Electron affinity, surface energy, band gap and ionisation energy for a set of films that contain sulfur

The table lists the electron affinity, surface energy, band gap and ionisation energy of 8 films that contain sulfur, calculated with PBE in GPAW 26.7.0.

| crystal | crystal structure | film | electron affinity (eV) | surface energy (J/m²) | band gap (eV) | ionisation energy (eV) |
|---|---|---|---|---|---|---|
| Mg3TeSeS(11-20) | P3m1 | 8.6 Å | 3.4 | 0.346 | 2.319 | 5.717 |
| SnS(010) | Pnma | 8.1 Å | 4.0 | 0.322 | 1.070 | 5.095 |
| Li3PSe2S2(100) | P-42_1m | 12.3 Å | 4.0 | 0.202 | 1.948 | 5.928 |
| ZnS2(001) | Pa-3 | 12.0 Å | 3.8 | 0.187 | 1.377 | 5.176 |
| AlInS3(10-10) | R-3 | 3.7 Å | 4.4 | 0.117 | 1.919 | 6.354 |
| Li2S(111) | antifluorite | 6.6 Å | 1.2 | 0.327 | 3.519 | 4.723 |
| CdHg2Te2S(11-20) | P3m1 | 6.8 Å | 4.2 | 0.143 | 1.056 | 5.255 |
| HgS(10-10) | wurtzite | 3.7 Å | 4.5 | 0.109 | 0.959 | 5.483 |

The largest band gap belongs to Li2S(111) (3.519 eV), the smallest band gap to HgS(10-10) (0.959 eV). The electron affinity tends to fall as the band gap rises. AlInS3(10-10) and SnS(010) run against this tendency. AlInS3(10-10) has the larger band gap, 1.919 eV against 1.070 eV, but its electron affinity, 4.4 eV, is larger than the 4.0 eV of SnS(010).